A comparison of maximum zone-centre phonon frequency without LO shift and density in crystals of space group P3m1

Listed below are the maximum zone-centre phonon frequency without LO shift and density of 11 crystals of space group P3m1, as obtained from calculations at the MACE-MPA-0 level with MACE. The mean atomic mass is determined by the formula of each crystal and is therefore independent of the calculations.

```
crystal    max. phonon at Γ, no LO shift (cm⁻¹)  mean atomic mass (u)  density (g/cm³)
TaMo7N8                                     635                 60.29             9.88
ZrSi3C4                                     779                 27.94             3.86
AlNiRu                                      335                 62.25             7.99
HfRuN                                       283                 97.86            12.24
Si5GeC4                                     834                 26.11             3.47
AlGa2SbN2                                   582                 52.70             5.29
TiSnSe                                      234                 81.85             6.29
La2LuScO6                                   634                 59.37             6.82
InCuAu                                      157                125.11            11.49
YScInN3                                     545                 48.45             6.14
Co3Ni2Pd                                    257                 66.77             9.38
```

An inverse relation between mean atomic mass and maximum zone-centre phonon frequency without LO shift is apparent. Crystals whose mean atomic mass is higher generally have a lower maximum zone-centre phonon frequency without LO shift, though not in every case. One departure from the trend concerns TaMo7N8 and YScInN3. With 60.29 u against 48.45 u, TaMo7N8 has the higher mean atomic mass, but its maximum zone-centre phonon frequency without LO shift (635 cm⁻¹) is higher than that of YScInN3 (545 cm⁻¹). With a maximum zone-centre phonon frequency without LO shift of 834 cm⁻¹, Si5GeC4 stands at the top of the set. InCuAu stands at the bottom, with 157 cm⁻¹.